Using VASP 6.6.1 and PBEsol, the distance to the site's neighbours and change in volume per atom were calculated for 12 point defects in crystals that contain phosphorus, as listed in the table below.

```
crystal,crystal structure,defect,mean distance to neighbours (Å),change in volume (%)
K2BaMgP2O8,P-3m1,"Bi-doped, cell of 42 atoms",1.98,5.027
AlBP2,C2/m,25% Ge,2.04,2.189
Al3GaAsP3,Cm,"Si-doped, −1% biaxial strain in the (001) plane, cell of 32 atoms",2.30,-0.482
Al2SbP,P-4m2,"Ge-doped, cell of 32 atoms",2.44,-1.469
Ga2InAs2P,Imm2,10% S,2.52,0.465
Ag3PS4,Pmn2_1,"Sb-doped, cell of 32 atoms",2.53,0.932
GaInAsP,P-4m2,"Mg-doped, +1.5% biaxial strain in the (001) plane, cell of 32 atoms",2.54,0.869
AlGaSbP,P3m1,25% Hg,2.65,0.541
Ga4As3P,P-43m,"Te-doped, cell of 32 atoms",2.70,3.015
CdSnP2,R3m,7.14% Te,2.79,2.953
InPt5P,P4/mmm,"Cd-doped, cell of 28 atoms",2.84,-0.148
In4As3P,Pmm2,"Te-doped, cell of 32 atoms",2.88,2.483
```

The change in volume per atom and the distance to the site's neighbours vary largely independently of each other across the table. Of all the crystals listed, Te-doped In4As3P comes out with the largest distance to the site's neighbours (2.88 Å), while Bi-doped K2BaMgP2O8 has the smallest (1.98 Å).